## Electron–phonon coupling constant and Fermi velocity computed for crystals of three elements

Below are calculated values of the electron–phonon coupling constant and Fermi velocity for 11 crystals of three elements, obtained with r2SCAN in the unnamed plane-wave code.

| crystal | structure | electron–phonon coupling λ | mean Fermi velocity (×10⁵ m/s) |
|---|---|---|---|
| TiNbB | P3m1 | 0.38 | 2.8 |
| Ti2AlN | R3m | 0.27 | 3.8 |
| TiAl2Pt | P4/mmm | 0.31 | 4.2 |
| Ti2RuMo | Heusler | 0.49 | 4.9 |
| Nb2GaC | R-3m | 0.78 | 5.0 |
| Nb2AlC | R3m | 0.34 | 5.2 |
| TiNbC2 | R-3m | 0.59 | 6.5 |
| InCuPd2 | P4/mmm | 0.17 | 6.7 |
| SrCuO2 | P4/mmm | 0.15 | 6.9 |
| ZrTaC2 | R-3m | 0.59 | 7.7 |
| InNiSn | half-Heusler | 0.27 | 10.0 |

Within this table, the Fermi velocity and the electron–phonon coupling constant show no clear relation to each other. At one end of the range sits Nb2GaC, whose electron–phonon coupling constant is 0.78, and at the other end sits SrCuO2, with 0.15.